**Summary of densities of states near the Fermi level across crystals of space group P4/mmm**

I've put the densities of states near the Fermi level of 7 crystals of space group P4/mmm into the table below. The figures come from PBEsol calculations run in SIESTA. For the geometries, I used structures that had been relaxed with r2SCAN beforehand. Unlike the other values, the mean atomic mass does not depend on the calculations, only on the formula.

| crystal | DOS within 0.2 eV of the Fermi level (states/eV per atom) | mean atomic mass (u) |
|---|---|---|
| TaAlRu2 | 0.2 | 102.52 |
| MgTiIn2O6 | 0.2 | 39.78 |
| KCu4Se3 | 0.4 | 66.27 |
| LuYTl6 | 0.5 | 186.27 |
| CoCuSn4 | 0.5 | 99.55 |
| Zr3Pd5 | 0.6 | 100.72 |
| Ti2AlCu | 1.0 | 46.57 |

As far as this table goes, knowing the density of states near the Fermi level of a crystal tells you little about its mean atomic mass. Split the table into the 3 crystals that contain copper and the rest, and the mean density of states near the Fermi level is 0.6 states/eV per atom in the first group and 0.4 states/eV per atom in the second.